Calculated values (PBEsol, GPAW 26.7.0) of the substitution energy and maximum gap near the Fermi level for 11 point defects in crystals that contain fluorine follow.

\begin{tabular}{lrrrr}
\hline
crystal & crystal structure & defect & substitution energy (eV) & max. gap near the Fermi level (eV) \\
\hline
MgF2 & rutile & S-doped, cell of 24 atoms & 6.73 & 3.5 \\
BaSnF6 & R-3 & In-doped, cell of 32 atoms & 4.05 & 5.6 \\
NaInF4 & R-3m & Cd-doped, cell of 24 atoms & 3.91 & 3.9 \\
ZrVF6 & Fm-3m & Mo-doped, cell of 32 atoms & 3.90 & 0.4 \\
NaF & rock salt & Cl-doped, cell of 32 atoms & 2.46 & 5.7 \\
Fe2TeSO8F2 & C2 & Ni-doped, cell of 28 atoms & 1.91 & 0.6 \\
PbF2 & Pnma & In-doped, cell of 24 atoms & 1.24 & 2.2 \\
MnF2 & P4\_2/mnm & Fe-doped, cell of 24 atoms & 1.19 & 1.2 \\
CaCrF4 & I4/mcm & O-doped, cell of 24 atoms & 0.83 & 0.7 \\
CsKH2F4 & I422 & Ba-doped, cell of 32 atoms & 0.64 & 6.2 \\
PbBrF & P4/nmm & I-doped, cell of 24 atoms & 0.52 & 2.2 \\
\hline
\end{tabular}

No clear link between maximum gap near the Fermi level and substitution energy appears here. Of all entries, Ba-doped CsKH2F4 has the largest maximum gap near the Fermi level, at 6.2 eV, and Mo-doped ZrVF6 the smallest, at 0.4 eV. The energies are for neutral defects, with the pure elements as the source and sink of atoms.